This step of the workflow collects the energy above the bulk, electron affinity and ionisation energy of 9 sheets that contain yttrium, each calculated with PBE+D3(BJ) using VASP.

| crystal | form | energy above the bulk (J/m²) | electron affinity (eV) | ionisation energy (eV) |
|---|---|---|---|---|
| YIO | 3 layers | 0.3 | 2.8 | 6.24 |
| YBr3 | 2 layers | 0.2 | 3.6 | 7.40 |
| LuYCl6 | 4 layers | 0.2 | 3.4 | 8.17 |
| Y2GeI2 | 3 layers | 0.3 | 4.4 | 4.48 |
| YBiI6 | single layer | 0.2 | 3.4 | 6.48 |
| GdYBr6 | single layer | 0.2 | 5.1 | 7.47 |
| YCl3 | 2 layers | 0.2 | 3.4 | 8.26 |
| YScCl6 | single layer | 0.2 | 4.1 | 8.22 |
| Y2Se3 | single layer | 0.3 | 4.7 | 6.66 |

In this table, a higher ionisation energy mostly goes along with a lower energy above the bulk. This does not hold for Y2Se3 and YBiI6. Although Y2Se3 has the higher ionisation energy of the two (6.66 eV against 6.48 eV), its energy above the bulk is higher, at 0.3 J/m² against 0.2 J/m². The 3 crystals that contain iodine have a mean ionisation energy of 5.73 eV, against 7.70 eV for the rest.